Crystals of space group Cm: density and mean nearest-neighbour distance

Values of density and mean nearest-neighbour distance for 13 crystals of space group Cm are given below. They were calculated with UPET 0.3.1 at the PET-OMAD-S level. Calculations of this kind do not show whether all of these crystals can be made. Some exist only on paper.

| crystal | density (g/cm³) | mean nearest-neighbour distance (Å) |
|---|---|---|
| Cs4Mg2SbAsI2 | 3.92 | 3.117 |
| AlGa4InP6 | 4.00 | 2.367 |
| Zn3Be3Se2S4 | 4.01 | 2.168 |
| Y2Sc2Al3N7 | 4.67 | 2.034 |
| Ga2SbP | 5.05 | 2.438 |
| GaIn4As2P3 | 5.05 | 2.500 |
| Sc4AlInN6 | 5.14 | 2.180 |
| B2SbAs | 5.79 | 2.119 |
| ZnCd3Te4 | 5.81 | 2.725 |
| In2AsN | 6.32 | 2.284 |
| Ga3InBi2SbP | 6.40 | 2.549 |
| Hg7Te5SeS | 7.92 | 2.703 |
| Pt8Si7Ge | 12.63 | 2.423 |

For these crystals, the density and the mean nearest-neighbour distance appear unrelated. The density is 5.79 g/cm³ for B2SbAs and 5.81 g/cm³ for ZnCd3Te4, almost equal. The mean nearest-neighbour distance, however, is 2.119 Å and 2.725 Å.